**Crystals that contain silver: calculated formation energy, band gap, effective hole mass and refractive index**

The table lists the formation energy, band gap, effective hole mass and refractive index of 8 crystals that contain silver, calculated with PBEsol in VASP.

| crystal | formation energy (eV/atom) | band gap (eV) | hole mass (mₑ) | long-wavelength refractive index |
|---|---|---|---|---|
| CaMgAlAgS4 (I-4) | -1.203 | 2.156 | 1.9 | 2.22 |
| Al2TlAgF8 (I4/mmm) | -2.792 | 2.953 | 1.2 | 1.65 |
| Li5AgI6 (P31m) | -1.198 | 3.445 | 1.0 | 1.89 |
| ScAgO2 (R-3m) | -2.348 | 2.192 | 0.6 | 2.47 |
| MgZnGaAgS4 (I-4) | -0.818 | 1.795 | 0.6 | 2.45 |
| Zn2GaAgS4 (I-42m) | -0.663 | 1.465 | 0.4 | 2.60 |
| K2AgSbCl6 (Fm-3m) | -1.250 | 1.072 | 0.3 | 2.17 |
| Cs2AgBiI4Br2 (I4/mmm) | -1.111 | 0.729 | 0.3 | 2.59 |

There is a broad tendency for the effective hole mass and the band gap to rise together, with some exceptions. CaMgAlAgS4 does not follow this pattern: its effective hole mass is larger than that of Li5AgI6 (1.9 mₑ against 1.0 mₑ), yet its band gap is smaller (2.156 eV against 3.445 eV).